### Crystals that contain copper: calculated Young's modulus and mean nearest-neighbour distance

Using UPET 0.3.1, we computed the Young's modulus and mean nearest-neighbour distance of 8 crystals that contain copper at the PET-OMat-S level. The results are listed in the table.

| crystal | Young's modulus (GPa) | mean nearest-neighbour distance (Å) |
|---|---|---|
| CuAuPt4Sn2 (Amm2) | 86.25 | 2.7804 |
| InCuPd2 (P3m1) | 79.85 | 2.6868 |
| AlNi2Cu3 (Pm) | 157.90 | 2.4988 |
| TiCoNiCu (P4mm) | 141.19 | 2.4944 |
| GaNiCu (P3m1) | 102.71 | 2.4933 |
| Mg2GaCuSe4 (I-42m) | 56.17 | 2.4927 |
| Cu3Ru (Cmmm) | 180.72 | 2.4776 |
| MgCu3O4 (P3m1) | 76.85 | 1.9599 |

The highest Young's modulus in the table belongs to Cu3Ru (180.72 GPa) and the lowest Young's modulus to Mg2GaCuSe4 (56.17 GPa). The Young's modulus does not follow the mean nearest-neighbour distance in any clear way across the table.

It should be kept in mind that such calculations do not establish whether every one of these crystals can be synthesised, and several exist only on paper.